Each row of the table is one of 15 crystals that contain platinum. The columns hold Young's modulus, minimum optical phonon frequency and Debye temperature. These were obtained from calculations with PET-OMat-S in UPET 0.3.1.

```
crystal	structure	Young's modulus (GPa)	min. optical phonon at Γ (cm⁻¹)	elastic Debye temperature (K)
FePdPt2	Pmmm	195	87.8	320.0
Pt2Os	Immm	316	100.0	320.3
Fe5Co2PdPt2	P4/mmm	205	48.8	370.6
Fe2Ni5Pt	Pmmm	236	116.5	430.9
BaPt2B2	I4/mmm	137	63.5	292.3
GdYPt2Sn2	R3m	50	43.2	155.7
MnCoPd3Pt3	P-4m2	176	80.2	292.7
CoCu2Pt2Rh	Pmm2	194	61.2	320.6
CoNiPt2	Pmmm	242	81.0	341.6
TiPt7Si5Ge3	Pm	121	29.9	261.1
FeNiPt2	P2/m	228	69.4	339.4
PtIr7	Fmm2	267	84.9	290.4
Al9Ni2Pt	P4/mmm	90	38.3	341.2
LuPtSn2	P4/mmm	80	32.3	190.7
Fe2CoPt	Immm	153	54.1	312.6
```

For Fe2Ni5Pt, the minimum optical phonon frequency is 116.5 cm⁻¹. No other crystal in the table reaches this value. At the other end, TiPt7Si5Ge3 has the lowest minimum optical phonon frequency, 29.9 cm⁻¹. Sorting by Young's modulus gives a rough picture of the minimum optical phonon frequency. Crystals with a higher Young's modulus mostly also have a higher minimum optical phonon frequency. The tendency does not hold for every pair. For Fe5Co2PdPt2, the Young's modulus is higher than for BaPt2B2 (205 GPa and 137 GPa), but the minimum optical phonon frequency is lower (48.8 cm⁻¹ and 63.5 cm⁻¹).